Using the unnamed code and PBE, we determined the density and volume per atom of 14 crystals of the WC type. The table summarizes these results. Values of the mean atomic mass were taken from the formula of each crystal rather than from the calculations.

| crystal | mean atomic mass (u) | density (g/cm³) | volume per atom (Å³) |
|---|---|---|---|
| PtGe | 133.86 | 12.8 | 17.43 |
| ZnHg | 132.99 | 10.5 | 21.05 |
| BAs | 42.87 | 2.8 | 25.39 |
| CaB | 25.44 | 2.0 | 20.86 |
| ZnS | 48.72 | 4.7 | 17.36 |
| TaOs | 185.59 | 19.0 | 16.19 |
| HgOs | 195.41 | 18.9 | 17.17 |
| BaBr | 108.62 | 4.7 | 38.20 |
| PdRe | 146.31 | 16.4 | 14.86 |
| IrO | 104.11 | 15.4 | 11.23 |
| TaH | 90.98 | 14.1 | 10.75 |
| BeSb | 65.39 | 5.5 | 19.79 |
| BeTe | 68.31 | 5.6 | 20.13 |
| AgRh | 105.39 | 11.1 | 15.82 |

The largest volume per atom in the table was found for BaBr, at 38.20 Å³, and the smallest for TaH, at 10.75 Å³. Across the table, the density mostly decreased where the volume per atom increased. Against this tendency, the volume per atom of TaOs (16.19 Å³) exceeded that of TaH (10.75 Å³), while the density of TaOs, at 19.0 g/cm³, was higher than that of TaH, at 14.1 g/cm³. Density is the mean atomic mass divided by the volume per atom. For TaOs, the mean atomic mass of 185.59 u, against 90.98 u for TaH, was large enough to make it the denser crystal even though its volume per atom was larger. For ZnS and HgOs, the volume per atom was almost equal (17.36 Å³ against 17.17 Å³), whereas the density differed clearly (4.7 g/cm³ against 18.9 g/cm³).

It is known that PBE gives slightly larger volumes than measured, and hence slightly lower densities.